The table below lists the gap between filled and empty levels, distance to the site's neighbours and maximum atomic spin moment of 12 point defects in crystals that contain sulfur, which I calculated with PBE in the unnamed code.

| crystal | crystal structure | defect | gap between filled and empty levels (eV) | mean distance to neighbours (Å) | max. spin moment of an atom (μB) |
|---|---|---|---|---|---|
| Bi4Te3S3 | – | As-doped, sheet, cell of 20 atoms | 0.00 | 2.844 | 0.21 |
| Zr2Sn2SeS7 | Cm | As-doped, cell of 24 atoms | 0.00 | 2.794 | 0.33 |
| Rb2MnS2 | Ibam | Au-doped, cell of 30 atoms | 0.00 | 2.788 | 3.98 |
| MgS | rock salt | As-doped, cell of 54 atoms | 0.00 | 2.681 | 0.31 |
| Ca2CdHgS4 | P3m1 | P-doped, cell of 32 atoms | 0.19 | 2.679 | 0.43 |
| Cr4AlCuS8 | F-43m | Cd-doped, cell of 28 atoms | 0.00 | 2.620 | 2.67 |
| HfSn3S8 | R-3m | P-doped, cell of 48 atoms | 0.34 | 2.610 | 0.33 |
| AlInHgSe2S2 | C2 | Ag-doped, cell of 35 atoms | 0.00 | 2.582 | 0.14 |
| ZrTiS4 | Pmmn | V-doped, cell of 24 atoms | 0.04 | 2.423 | 0.86 |
| WSeS | – | P-doped, sheet, cell of 36 atoms | 0.13 | 2.411 | 0.17 |
| MgZn5S6 | Cm | Cu-doped, cell of 36 atoms | 0.00 | 2.318 | 0.33 |
| Ti4SN4O | Cm | C-doped, cell of 30 atoms | 0.49 | 2.015 | 0.32 |

Of the crystals in the table, Au-doped Rb2MnS2 has the largest maximum atomic spin moment (3.98 μB) and Ag-doped AlInHgSe2S2 the smallest (0.14 μB). A plot of maximum atomic spin moment against distance to the site's neighbours for these crystals would show no clear trend. As-doped Zr2Sn2SeS7 and Au-doped Rb2MnS2 have nearly the same distance to the site's neighbours (2.794 Å and 2.788 Å), but their maximum atomic spin moment differs clearly: 0.33 μB against 3.98 μB.